For 13 crystals that contain niobium, the table gives formation energy, density and density of states near the Fermi level. Everything in it was computed with PBEsol in VASP.

\begin{tabular}{lrrr}
\hline
crystal & formation energy (eV/atom) & density (g/cm³) & DOS within 0.2 eV of the Fermi level (states/eV per atom) \\
\hline
NbWSi2Ge2 (Cm) & -0.343 & 9.035 & 0.271 \\
Nb3GeSnC3 (Pm) & 0.391 & 6.265 & 0.383 \\
TaNbWSi6 (Fmm2) & -0.512 & 8.214 & 0.262 \\
NbRu (Cmmm) & -0.059 & 10.449 & 1.198 \\
TaNbMoC3 (Imm2) & -0.413 & 10.478 & 0.410 \\
ZrHfNb2Si4 (Pmmm) & -0.477 & 7.224 & 0.501 \\
TiNb (Pmm2) & 0.123 & 6.834 & 1.372 \\
Nb2BAs (P6\_3/mmc) & -0.758 & 7.750 & 0.292 \\
NbAg (NiAs type) & 1.124 & 8.492 & 1.075 \\
Nb2WCN2 (I4mm) & -0.639 & 10.788 & 0.518 \\
NbSi4C5 (I-4m2) & -0.029 & 3.961 & 0.289 \\
Sc2TiNbAg4 (Pmm2) & 0.013 & 7.748 & 1.072 \\
SrCaNb2O6 (I-42m) & -2.940 & 5.417 & 0.286 \\
\hline
\end{tabular}

I don't see any clear relation between the density and the density of states near the Fermi level in this table. At the top end for density is Nb2WCN2 with 10.788 g/cm³. At the bottom is NbSi4C5 with 3.961 g/cm³.